Calculated values of density of states near the Fermi level and mean nearest-neighbour distance are reported here for 9 crystals that contain rubidium. They were obtained with SIESTA 5.4.2 at the PBEsol level.

| crystal | structure | DOS within 0.2 eV of the Fermi level (states/eV per atom) | mean nearest-neighbour distance (Å) |
|---|---|---|---|
| RbLi4La | P6/mmm | 0.836 | 3.261 |
| RbNaCuBr4 | I-4m2 | 0.517 | 2.635 |
| Rb2InCuF6 | Fm-3m | 0.421 | 2.310 |
| Rb2Sn2O5 | P4/mmm | 0.123 | 2.232 |
| Rb2PbClF6 | Fm-3m | 0.823 | 2.420 |
| RbZrBr3 | P6_3/mmc | 0.501 | 2.927 |
| Rb2NbCl6 | Fm-3m | 0.818 | 2.635 |
| RbGaSeO | Pmm2 | 0.228 | 2.255 |
| RbScFeN2 | P-4m2 | 0.706 | 2.258 |

The density of states near the Fermi level and the mean nearest-neighbour distance are positively correlated in this set, in that a higher density of states near the Fermi level usually goes together with a larger mean nearest-neighbour distance. The trend does not hold for Rb2PbClF6 and RbZrBr3. The density of states near the Fermi level is higher for Rb2PbClF6 (0.823 states/eV per atom) than for RbZrBr3 (0.501 states/eV per atom), but the mean nearest-neighbour distance of Rb2PbClF6, 2.420 Å, is smaller than the 2.927 Å of RbZrBr3. RbLi4La and Rb2PbClF6 have almost the same density of states near the Fermi level (0.836 states/eV per atom and 0.823 states/eV per atom) but clearly different values of mean nearest-neighbour distance (3.261 Å and 2.420 Å). Across the table, the density of states near the Fermi level is highest for RbLi4La (0.836 states/eV per atom) and lowest for Rb2Sn2O5 (0.123 states/eV per atom).